**Computed Fermi velocities for crystals of four elements**

The table collects WC results from FLEUR for the Fermi velocities of 8 crystals of four elements. Before these calculations, the crystal structures are relaxed with PBE. Unlike the other columns, the mean atomic mass comes directly from the formula rather than from the calculations.

```
crystal           mean Fermi velocity (×10⁵ m/s)  mean atomic mass (u)
LuYBiSb (R3m)                                7.0                148.65
LuYBiAs (R3m)                                6.7                136.94
LuYBiP (R3m)                                 5.8                125.96
FeNiPtW (P4mm)                               3.2                123.36
HgSnTeS (R3m)                                6.5                119.74
FeNiPtMo (P4mm)                              3.2                101.39
FeCoCuPb (F-43m)                             4.2                 96.38
TiCoCuPt (P4mm)                              2.5                 91.36
```

With 7.0 ×10⁵ m/s, LuYBiSb tops the table in Fermi velocity, and TiCoCuPt comes last with 2.5 ×10⁵ m/s. The Fermi velocity mostly increases along with the mean atomic mass: a higher mean atomic mass usually comes with a higher Fermi velocity. FeNiPtW departs from this trend: its mean atomic mass is higher than that of FeCoCuPb (123.36 u against 96.38 u), yet its Fermi velocity is lower (3.2 ×10⁵ m/s against 4.2 ×10⁵ m/s). Separating the 3 crystals that contain platinum from the rest gives mean values of Fermi velocity of 3.0 ×10⁵ m/s and 6.0 ×10⁵ m/s, respectively. Moving one element down its group gives the series LuYBiP 5.8 ×10⁵ m/s, LuYBiAs 6.7 ×10⁵ m/s, LuYBiSb 7.0 ×10⁵ m/s, and the Fermi velocity grows at each step.